### Calculated lattice parameter a and band gap of crystals with the cubic perovskite structure that contain oxygen

Listed here are 15 crystals with the cubic perovskite structure that contain oxygen with their lattice parameter a and band gap, calculated at the RPBE level using SIESTA. I obtained the mean atomic mass from the formula, not from the calculations.

```
crystal  a (Å)  band gap (eV)  mean atomic mass (u)
SrHfO3   4.175            3.7                  62.8
CaHfO3   4.137            3.7                  53.3
LaAlO3   3.835            3.5                  42.8
CaZrO3   4.165            3.2                  35.9
SrZrO3   4.209            3.2                  45.4
BaZrO3   4.261            3.1                  55.3
YAlO3    3.737            2.9                  32.8
KTaO3    4.051            2.0                  53.6
SrTiO3   3.966            1.8                  36.7
BaTiO3   4.056            1.7                  46.6
SrSnO3   4.171            0.3                  50.9
BaSnO3   4.244            0.0                  60.8
AlGaO3   3.701            0.0                  28.9
BaBiO3   4.482            0.0                  78.9
AlInO3   3.743            0.0                  38.0
```

BaBiO3 has the largest lattice parameter a in the table, at 4.482 Å, while AlGaO3 has the smallest, at 3.701 Å. As a tendency, the lattice parameter a and the mean atomic mass rise together: the crystals whose lattice parameter a is larger are mostly those whose mean atomic mass is higher. The tendency does not hold for SrZrO3 and KTaO3. The lattice parameter a is 4.209 Å for SrZrO3 and 4.051 Å for KTaO3, so it is larger for SrZrO3, whereas the mean atomic mass of SrZrO3 (45.4 u) is lower than that of KTaO3 (53.6 u).